The following table covers 13 crystals that contain oxygen. The density, volume per atom and band gap given there were calculated in the unnamed plane-wave code with BLYP.

```
crystal	structure	density (g/cm³)	volume per atom (Å³)	band gap (eV)
AlPO4	I-4	2.03	16.66	5.6
Ba2ZrTiO6	Fm-3m	5.87	14.43	2.3
KLiTa2O6	Fm-3m	6.43	13.01	2.2
KTaO3	cubic perovskite	6.67	13.35	2.1
Sr2HfTiO6	P4/mmm	6.08	13.59	2.4
ZrO2	I4_1/amd	4.57	14.94	3.9
MgSiO3	R-3	3.62	9.21	5.8
LiTaO3	cubic perovskite	6.19	12.66	2.4
GaPO4	I-4	2.81	16.23	4.5
Ca2ZrTiO6	I4/m	4.11	12.72	2.8
BPO4	I-4	2.58	11.33	7.2
LaAgO2	P6_3/mmc	5.64	20.52	2.8
Hf3SnO8	P-43m	9.27	11.67	3.7
```

- At 9.27 g/cm³, the density of Hf3SnO8 is the highest in the table. That of AlPO4, at 2.03 g/cm³, is the lowest.
- There is a general tendency for the band gap to be smaller where the density is higher.
- This does not hold for Hf3SnO8 and Ba2ZrTiO6. The density of Hf3SnO8 is higher, at 9.27 g/cm³ against 5.87 g/cm³, but its band gap is larger, at 3.7 eV against 2.3 eV.
- The density shows no steady trend down the group in the series BPO4 2.58 g/cm³, AlPO4 2.03 g/cm³, GaPO4 2.81 g/cm³.